### The work function and surface energy of films that contain titanium from calculation

Below are the work function and surface energy of 14 films that contain titanium, obtained from PBE calculations in VASP.

<table>
<tr><th>crystal</th><th>crystal structure</th><th>film</th><th>work function (eV)</th><th>surface energy (J/m²)</th></tr>
<tr><td>TiNbO4(100)</td><td>P-42_1m</td><td>7.2 Å</td><td>4.6</td><td>0.67</td></tr>
<tr><td>Ti2NbN3(100)</td><td>C2/m</td><td>19.4 Å</td><td>3.0</td><td>1.17</td></tr>
<tr><td>TiAl4(11-20)</td><td>R-3m</td><td>4.4 Å</td><td>4.0</td><td>1.17</td></tr>
<tr><td>Ti2NiSn(100)</td><td>Ama2</td><td>9.1 Å</td><td>4.2</td><td>1.23</td></tr>
<tr><td>HfTi2N3(110)</td><td>I4/mmm</td><td>6.5 Å</td><td>2.6</td><td>1.30</td></tr>
<tr><td>TiAl(11-20)</td><td>WC type</td><td>5.8 Å</td><td>3.4</td><td>1.46</td></tr>
<tr><td>TiTa3NbC5(010)</td><td>Imm2</td><td>8.9 Å</td><td>3.6</td><td>1.50</td></tr>
<tr><td>HfTiH4(11-20)</td><td>R-3m</td><td>9.9 Å</td><td>3.1</td><td>1.61</td></tr>
<tr><td>TiNbRu2(110)</td><td>Heusler</td><td>6.6 Å</td><td>4.5</td><td>2.17</td></tr>
<tr><td>ZrTiSi2(010)</td><td>Pmn2_1</td><td>6.8 Å</td><td>2.7</td><td>2.37</td></tr>
<tr><td>TiNbAlC(11-20)</td><td>P-6m2</td><td>7.7 Å</td><td>3.4</td><td>2.54</td></tr>
<tr><td>TiTaRe2(110)</td><td>Heusler</td><td>8.9 Å</td><td>4.7</td><td>3.01</td></tr>
<tr><td>TiB(001)</td><td>Pnma</td><td>6.9 Å</td><td>3.6</td><td>3.09</td></tr>
<tr><td>TiMo4(110)</td><td>I4/m</td><td>10.0 Å</td><td>3.9</td><td>3.10</td></tr>
</table>

The surface energy and the work function show no clear relation in this table. TiMo4(110) has the highest surface energy in the table, at 3.10 J/m², and TiNbO4(100) the lowest, at 0.67 J/m².